The table below lists the estimated Vickers hardness and mean nearest-neighbour distance of 8 crystals that contain tin, calculated with GFN1-xTB in tblite. The mean atomic mass is determined by the formula of each crystal and is therefore independent of the calculations.

| crystal | structure | mean atomic mass (u) | estimated Vickers hardness (GPa) | mean nearest-neighbour distance (Å) |
|---|---|---|---|---|
| Si3GeSnC3 | P3m1 | 39.0 | 8.9 | 2.0018 |
| Si9Sn | I-4 | 37.1 | 6.6 | 2.4278 |
| Si6SnC | Pm | 37.4 | 6.4 | 2.2081 |
| Si3Ge2Sn | Cm | 58.0 | 5.3 | 2.4513 |
| Si3Sn7 | R3m | 91.5 | 3.0 | 2.6282 |
| Si3Ge6Sn5 | R3m | 79.5 | 2.8 | 2.5212 |
| SiGeSn2 | P-4m2 | 84.5 | 2.4 | 2.6191 |
| Si2Ge3Sn3 | P3m1 | 78.8 | 1.6 | 2.5441 |

A positive relation between mean nearest-neighbour distance and mean atomic mass is apparent. Crystals whose mean nearest-neighbour distance is larger generally have a higher mean atomic mass, though not in every case. Si9Sn and Si3GeSnC3 go against this tendency. Si9Sn has the larger mean nearest-neighbour distance of the two (2.4278 Å against 2.0018 Å). Yet its mean atomic mass is lower: 37.1 u against 39.0 u.